Results for sheets that contain tungsten: layer spacing and mean nearest-neighbour distance

The following table holds calculated layer spacing and mean nearest-neighbour distance for 9 sheets that contain tungsten. The calculations used r2SCAN+D3(BJ) and were run in the unnamed code.

| crystal | form | layer spacing (Å) | mean nearest-neighbour distance (Å) |
|---|---|---|---|
| WTeSe | 4 layers | 6.8130 | 2.60 |
| WS2 | 5 layers | 6.2049 | 2.40 |
| NbWSe2S2 | 3 layers | 6.1986 | 2.46 |
| WMo2S6 | 2 layers | 6.1831 | 2.40 |
| ReW2MoS8 | 2 layers | 6.1385 | 2.39 |
| NbWSeS3 | 2 layers | 6.1170 | 2.44 |
| NbW2S6 | 2 layers | 6.0640 | 2.41 |
| HfW2O8 | 2 layers | 5.9421 | 1.79 |
| Cu2WS4 | 4 layers | 5.1852 | 2.25 |

The mean nearest-neighbour distance and the layer spacing mostly rise together: crystals with a larger mean nearest-neighbour distance usually show a larger layer spacing. NbWSeS3 and WS2 go against this tendency: NbWSeS3 has the larger mean nearest-neighbour distance of the two (2.44 Å against 2.40 Å), yet its layer spacing, 6.1170 Å, is smaller than that of WS2, 6.2049 Å. The largest mean nearest-neighbour distance in the table belongs to WTeSe, the smallest mean nearest-neighbour distance to HfW2O8.